Table of crystals of space group F-43m: lattice parameter a and density

Calculated lattice parameter a and density are given for 9 crystals of space group F-43m. The calculations were done with PW91 in GPAW. No calculation gives the mean atomic mass. It is read from the formula. Calculations of this kind do not show whether all of these crystals can be made. Some of them exist only on paper.

```
crystal,a (Å),mean atomic mass (u),density (g/cm³)
MgZnGa4O8,8.47,35.5,5.43
SrZrTiPbO6,8.11,53.0,6.60
SrCaZrTiO6,8.05,36.3,4.62
Li2AgSn,6.59,60.1,5.57
TaNbW2,6.47,160.4,15.72
Cu2AgSn,6.41,88.4,8.90
ZnBe4Ag,6.31,34.9,5.52
ZnBe4Pd,6.19,34.6,5.81
MnZnBe4,6.12,26.1,4.53
```

Of all entries, the density of TaNbW2 is highest (15.72 g/cm³). That of MnZnBe4 is lowest (4.53 g/cm³). The density and the mean atomic mass tend to rise together. A higher density is mostly found with a higher mean atomic mass. One exception is ZnBe4Pd compared with SrCaZrTiO6: ZnBe4Pd has the higher density of the two (5.81 g/cm³ against 4.62 g/cm³), yet its mean atomic mass is lower (34.6 u against 36.3 u). The lower density of SrCaZrTiO6 is explained by volume per atom alone. Each atom of SrCaZrTiO6 takes up 13.0 Å³, while each atom of ZnBe4Pd takes up 9.9 Å³. This outweighs the higher atomic mass of SrCaZrTiO6, since density is mean atomic mass over volume per atom.